**Density of states near the Fermi level and work function of films that contain tungsten**

Density of states near the Fermi level and work function, calculated with HSE06 in the unnamed code, for 18 films that contain tungsten. Values are below. Geometry came from an earlier relaxation with r2SCAN, not with the method used here.

| crystal | crystal structure | film | DOS within 0.2 eV of the Fermi level (states/eV per atom) | work function (eV) |
|---|---|---|---|---|
| NbWSi2C4(11-20) | P3m1 | 7.8 Å | 0.18 | 4.127 |
| Nb4WMo5(110) | P4/mmm | 6.8 Å | 0.92 | 4.667 |
| WMo8(100) | I4/mmm | 9.4 Å | 0.69 | 3.586 |
| Ta5RuW4(110) | P4/mmm | 9.0 Å | 0.63 | 4.838 |
| ScWO4(010) | Cmmm | 13.9 Å | 0.22 | 4.366 |
| Ta3WMo2(101) | P4/mmm | 6.1 Å | 0.55 | 3.850 |
| WGe2(101) | I4/mmm | 6.1 Å | 0.53 | 4.869 |
| Ir3W(10-11) | P6_3/mmc | 12.9 Å | 0.55 | 4.799 |
| Ta8W(100) | I4/mmm | 14.7 Å | 0.63 | 3.766 |
| V3Al2WC2(11-20) | P3m1 | 4.4 Å | 0.22 | 3.989 |
| Zr2WSi2(100) | P4/mbm | 10.0 Å | 0.64 | 3.926 |
| Ta2NbW5(100) | I4/mmm | 6.8 Å | 0.70 | 4.867 |
| V4W3(101) | I4/mmm | 9.1 Å | 0.68 | 3.967 |
| WP2(110) | C2/m | 8.7 Å | 0.32 | 4.994 |
| Ta4W(100) | I4/m | 10.9 Å | 0.77 | 4.066 |
| YWO4(010) | Cmmm | 10.3 Å | 0.23 | 3.710 |
| WB3(10-10) | R-3m | 6.0 Å | 0.26 | 5.425 |
| NbW8(100) | I4/mmm | 4.8 Å | 1.02 | 3.861 |

Work function runs from 3.586 eV for WMo8(100) up to 5.425 eV for WB3(10-10). Density of states near the Fermi level and work function do not follow each other here in any clear way.